Below are 8 crystals of three elements. Their maximum zone-centre phonon frequency without LO shift and volume per atom come from calculations with PET-OMat-S, run in UPET 0.3.1. Unlike the other columns, the mean atomic mass was not computed. It is simply read off from the formula.

| crystal | max. phonon at Γ, no LO shift (cm⁻¹) | mean atomic mass (u) | volume per atom (Å³) |
|---|---|---|---|
| CaTiCo10 (P6/mmm) | 342.1 | 56 | 13.12 |
| Pb6TeSe5 (P-6m2) | 130.9 | 147 | 38.06 |
| SrTiO3 (I4/mcm) | 791.3 | 37 | 12.23 |
| Cu4Te3Se (P-6m2) | 168.7 | 89 | 19.89 |
| BaPtS3 (P6_3/mmc) | 350.6 | 86 | 24.47 |
| Y5P2N3 (R-3m) | 470.5 | 55 | 17.62 |
| InAu2Pd (Pmmm) | 147.1 | 154 | 17.98 |
| ErTiC4 (Pmmm) | 1023.4 | 44 | 9.44 |

Of all the crystals here, ErTiC4 has the highest maximum zone-centre phonon frequency without LO shift, with 1023.4 cm⁻¹. The lowest maximum zone-centre phonon frequency without LO shift is found for Pb6TeSe5, with 130.9 cm⁻¹. For most crystals here, the maximum zone-centre phonon frequency without LO shift and the mean atomic mass change in opposite directions. A higher maximum zone-centre phonon frequency without LO shift usually comes with a lower mean atomic mass. The tendency does not hold everywhere. Take BaPtS3 and CaTiCo10. The maximum zone-centre phonon frequency without LO shift of BaPtS3 is 350.6 cm⁻¹ and that of CaTiCo10 is 342.1 cm⁻¹, so BaPtS3 has the higher maximum zone-centre phonon frequency without LO shift. Even so, the mean atomic mass of BaPtS3 is higher than that of CaTiCo10, 86 u compared with 56 u. For the maximum zone-centre phonon frequency without LO shift, a mean of 718.9 cm⁻¹ holds for the 3 crystals that contain titanium, and a mean of 253.6 cm⁻¹ for the others.